### Crystals of space group P-3m1: minimum direct gaps

Calculations with PW91 in GPAW 26.7.0 give the minimum direct gaps of the 11 crystals of space group P-3m1 listed here. Structural relaxation was done beforehand with PBEsol, a different method from that of the calculations themselves. The mean atomic mass follows from the formula alone and does not come from the calculations.

```
crystal     minimum direct gap (eV)  mean atomic mass (u)
AlGaCu2O4                      2.16                    36
GaIn3Cu4O8                     0.85                    50
LuF3                           6.90                    58
Li2CuCl3                       2.25                    31
GaInCu2O4                      1.06                    47
Sc2InN3                        2.12                    41
Li2CuBr3                       1.83                    53
Li2CuI3                        1.71                    76
Lu2O3                          3.93                    80
Hf2SnO6                        3.18                    64
Cs4CuRhC4                      1.00                    75
```

There is no obvious connection here between the minimum direct gap and the mean atomic mass. Grouping the table shows a mean minimum direct gap of 1.55 eV among the 7 crystals that contain copper and of 4.03 eV among the remainder.